# Point defects in crystals that contain selenium: calculated outward shift of the neighbours, defect formation energy and maximum shift of a host atom

Using r2SCAN in VASP, we calculate the outward shift of the neighbours, defect formation energy and maximum shift of a host atom for each of 16 point defects in crystals that contain selenium. The table shows the values.

| crystal | crystal structure | defect | mean outward shift of neighbours (Å) | defect formation energy (eV) | max. shift of a host atom (Å) |
|---|---|---|---|---|---|
| Hf2Sn2SeS7 | Cm | S vacancy (site 4 of 5), cell of 23 atoms | 0.229 | 1.881 | 0.43 |
| CuBiSeO | P4/nmm | Bi-on-Cu antisite, cell of 32 atoms | 0.220 | 3.314 | 0.32 |
| Cr2CdSe4 | spinel | Cd-on-Cr antisite, cell of 28 atoms | 0.184 | 1.781 | 0.23 |
| NiSe | NiAs type | Se vacancy, cell of 31 atoms | 0.159 | 0.728 | 0.17 |
| Sr4Se3S | Pm-3m | S vacancy, cell of 31 atoms | 0.045 | 5.291 | 0.04 |
| PtSnSeS3 | Ima2 | Se-on-S antisite (next to 2 Pt and 1 Sn), cell of 24 atoms | 0.020 | 0.066 | 0.04 |
| Cr4Se3S3 | R3 | Cr vacancy (site 2 of 4), cell of 29 atoms | −0.003 | 3.486 | 0.19 |
| PbSe | rock salt | Se-on-Pb antisite, cell of 32 atoms | −0.010 | 4.573 | 0.01 |
| Cd4TeSeS2 | Amm2 | Cd-on-Te antisite, cell of 32 atoms | −0.069 | 3.026 | 0.76 |
| Cd4Te2SeS | R3m | S-on-Se antisite, cell of 32 atoms | −0.079 | 0.019 | 0.10 |
| Cd4Hg2SeS5 | P3m1 | Cd vacancy (site 4 of 4), cell of 35 atoms | −0.087 | 4.212 | 0.21 |
| Zn5CdSe3S3 | P3m1 | S-on-Se antisite (next to 3 Cd and 1 Zn), cell of 36 atoms | −0.088 | −0.338 | 0.10 |
| CdSe | wurtzite | Cd vacancy, cell of 35 atoms | −0.142 | 3.856 | 0.21 |
| Zn2Hg2SeS3 | P3m1 | Zn-on-Hg antisite (next to 1 S and 3 Se), cell of 32 atoms | −0.168 | −1.544 | 0.27 |
| BeCd3Se2S2 | P3m1 | Cd vacancy (next to 4 Se), cell of 31 atoms | −0.192 | 3.372 | 0.28 |
| MgZnSe2 | P3m1 | Se vacancy (site 4 of 6), cell of 35 atoms | −0.290 | 4.380 | 0.33 |

For these crystals, the maximum shift of a host atom tells us little about the outward shift of the neighbours: the two show no clear relation. The outward shift of the neighbours is largest for the S vacancy in Hf2Sn2SeS7, at 0.229 Å, and smallest for the Se vacancy in MgZnSe2, at −0.290 Å.